VASP 6.6.1 calculations with LDA give the band gaps listed here for 14 crystals that contain selenium. The crystal structures were relaxed beforehand with PBE. Mean atomic masses come from the formulas, not from the calculations.

```
crystal     structure  mean atomic mass (u)  band gap (eV)
MnCrSe2          Imm2                 66.22           0.00
Cs2Mn3SeN2     P6/mmm                 67.20           0.00
ZrMoSe8          P422                 81.89           0.00
InCuSe2         I-42d                 84.08           0.00
Sn5Te4Se         C2/m                118.29           0.00
CsSe2O6         Fd-3m                 42.98           0.00
Hg4GeSnSe8         C2                116.10           0.16
Ge3SnTe3Se         Cm                 99.80           0.24
Cs2Zn3SeN2     P6/mmm                 71.12           0.28
Pb2SeS           R-3m                131.36           0.29
ZnCd4Se5         Imm2                 90.99           0.31
Zn5TeSe3S        Imm2                 72.35           0.75
BaCdSeO          Cmcm                 86.18           0.86
Ti3Se2O4           C2                 40.62           1.28
```

Among the 3 crystals that contain oxygen, the mean band gap is 0.71 eV. Among the others it is 0.18 eV. Between the band gap and the mean atomic mass of these crystals no clear connection appears. Band gaps from LDA are usually smaller than measured ones.